Below are the elastic constant C11 and lattice parameter a of 8 crystals of space group P3m1. They come from optB88-vdW calculations in CP2K.

```
crystal   C11 (GPa)  a (Å)
InAlN2       249.32  3.337
Mo2SeS3      206.84  3.230
WMoSe2S2     201.82  3.266
SiGe         152.30  3.961
AlGaSbAs     103.60  4.220
AlInSbAs      85.03  4.386
SrIBr         31.10  4.658
SnIBr         30.27  4.488
```

Crystals with a larger lattice parameter a tend to have a lower elastic constant C11. An exception is InAlN2. Its lattice parameter a of 3.337 Å is larger than the 3.230 Å of Mo2SeS3. Its elastic constant C11 of 249.32 GPa is higher than the 206.84 GPa of Mo2SeS3. The highest elastic constant C11 in the table belongs to InAlN2 (249.32 GPa). The lowest elastic constant C11 belongs to SnIBr (30.27 GPa).